Effective electron mass, Young's modulus, bulk modulus and Poisson's ratio for a set of crystals of space group R3

This table holds 9 crystals of space group R3. For each one it gives the effective electron mass, Young's modulus, bulk modulus and Poisson's ratio, as calculated with PBE in VASP 6.6.1.

| crystal | electron mass (mₑ) | Young's modulus (GPa) | bulk modulus (GPa) | Poisson's ratio |
|---|---|---|---|---|
| TaNbAg2O6 | 0.848 | 98.2 | 138 | 0.381 |
| ZrHfCd2O6 | 0.351 | 108.1 | 136 | 0.367 |
| MgGeSn2O6 | 0.819 | 124.4 | 122 | 0.330 |
| ScIn3O6 | 0.264 | 167.4 | 157 | 0.322 |
| Li2BiAsO6 | 0.491 | 68.7 | 61 | 0.313 |
| K2BiSbO6 | 0.521 | 69.2 | 57 | 0.297 |
| LiTa2AgO6 | 1.015 | 149.6 | 111 | 0.275 |
| LaYAlGaO6 | 0.571 | 215.3 | 156 | 0.271 |
| Li2PbTeO6 | 0.483 | 158.6 | 101 | 0.238 |

For these crystals, the effective electron mass and the bulk modulus do not seem to be related. Of all crystals here, LiTa2AgO6 has the largest effective electron mass. Its value is 1.015 mₑ. The smallest effective electron mass belongs to ScIn3O6, with 0.264 mₑ.